# Table of band gap and effective electron mass for crystals that contain selenium

This table covers 11 crystals that contain selenium. The band gap and effective electron mass shown for each were calculated with PBE, with the unnamed code as the code.

| crystal | structure | band gap (eV) | electron mass (mₑ) |
|---|---|---|---|
| Zn3Cd4HgSe8 | Cm | 0.429 | 0.05 |
| ZnCd3Se4 | Pmm2 | 0.575 | 0.06 |
| ZnCd2Se3 | Imm2 | 0.616 | 0.06 |
| NaLiSb2Se4 | P2_1/m | 0.325 | 0.08 |
| Zn3Cd3Se5S | P3m1 | 0.654 | 0.08 |
| Cd6TeSeS4 | C222 | 0.654 | 0.08 |
| Al2CuAgSe4 | I-4 | 0.850 | 0.12 |
| Zn4Cd4SeS7 | P3m1 | 1.149 | 0.14 |
| BeCd2Se2S | I-4m2 | 1.182 | 0.14 |
| ZnAlGaSe4 | I-4 | 1.840 | 0.16 |
| ZnPbTeSe | P3m1 | 0.735 | 0.40 |

The largest band gap in the table belongs to ZnAlGaSe4 (1.840 eV), and the smallest to NaLiSb2Se4 (0.325 eV). Crystals with a larger band gap tend to have a larger effective electron mass as well, though not in every case. One exception is ZnCd2Se3 compared with NaLiSb2Se4: ZnCd2Se3 has the larger band gap of the two (0.616 eV against 0.325 eV), yet its effective electron mass is smaller (0.06 mₑ against 0.08 mₑ). As usual with PBE, the calculated band gaps tend to fall below the measured values.